In this round I calculated electron affinity, ionisation energy and minimum direct gap for 8 films that contain tin using GPAW with PBE0@PBE, and I list the values here. I did not relax the structures in this step. They come from an earlier relaxation with r2SCAN.

```
crystal	crystal structure	film	electron affinity (eV)	ionisation energy (eV)	minimum direct gap (eV)
SnSiO4(010)	P2_12_12	4.9 Å	4.2	9.7	5.57
NaSnP(11-20)	P6_3mc	7.9 Å	2.1	4.3	2.21
Si2Sn(100)	I-4m2	4.1 Å, H-capped	2.8	5.5	2.78
Si2Ge3Sn(010)	Imm2	12.1 Å, H-capped	2.9	4.8	1.89
Si3Sn(110)	C2/m	3.9 Å, H-capped	2.2	6.5	4.91
HfSnS4(110)	Imma	7.8 Å	4.6	7.2	2.52
GeSnSeS(11-20)	R3m	6.0 Å	3.7	5.6	2.38
Rb2SnCl6(111)	Fm-3m	5.8 Å	3.3	8.3	5.06
```

HfSnS4(110) comes out with the largest electron affinity in the table, 4.6 eV, while the smallest electron affinity, 2.1 eV, belongs to NaSnP(11-20). On the whole, a larger electron affinity is mostly found in the crystals whose ionisation energy is higher. The trend does not hold for Si3Sn(110) and Si2Ge3Sn(010). Although the ionisation energy of Si3Sn(110) is higher (6.5 eV compared with 4.8 eV), its electron affinity of 2.2 eV is smaller than the 2.9 eV of Si2Ge3Sn(010).